### Defect formation energy, maximum shift of a host atom, gap between filled and empty levels and outward shift of the neighbours calculated for point defects in crystals that contain selenium

The following table contains calculated values of defect formation energy, maximum shift of a host atom, gap between filled and empty levels and outward shift of the neighbours for 8 point defects in crystals that contain selenium. The calculations were carried out in VASP 6.6.1 with PBEsol.

| crystal | crystal structure | defect | defect formation energy (eV) | max. shift of a host atom (Å) | gap between filled and empty levels (eV) | mean outward shift of neighbours (Å) |
|---|---|---|---|---|---|---|
| Sn4Pb2Te3Se3 | P2/m | Se-on-Pb antisite (next to 4 Se and 2 Te), cell of 24 atoms | 1.821 | 0.3 | 0.0 | −0.01 |
| MgZnSeS | P3m1 | Mg vacancy, cell of 35 atoms | 4.618 | 0.3 | 0.0 | −0.26 |
| ZnBeSe2 | R3m | Zn vacancy, cell of 27 atoms | 2.914 | 0.3 | 0.0 | −0.19 |
| GaSb3Te2Se4 | – | Sb vacancy (site 1 of 3), sheet, cell of 19 atoms | 1.957 | 0.2 | 0.0 | −0.08 |
| SnPb4TeSe4 | R3m | Te-on-Se antisite (site 3 of 4), cell of 30 atoms | 0.447 | 0.1 | 0.1 | 0.10 |
| Cd2SeS | P-4m2 | S-on-Se antisite, +1.5% biaxial strain in the (001) plane, cell of 32 atoms | −0.110 | 0.1 | 0.7 | −0.09 |
| Mg2HgTe2Se | I-4m2 | Mg-on-Hg antisite, +2.4% biaxial strain in the (001) plane, cell of 30 atoms | −1.394 | 0.0 | 1.0 | −0.03 |
| Sn4Se3S5 | R3m | Se-on-S antisite (site 1 of 3), cell of 24 atoms | 0.158 | 0.0 | 0.4 | 0.01 |

When the crystals are compared in pairs, the one with the higher defect formation energy usually has the smaller gap between filled and empty levels. All defects considered here are neutral. Their energies refer to atoms exchanged with the pure elements.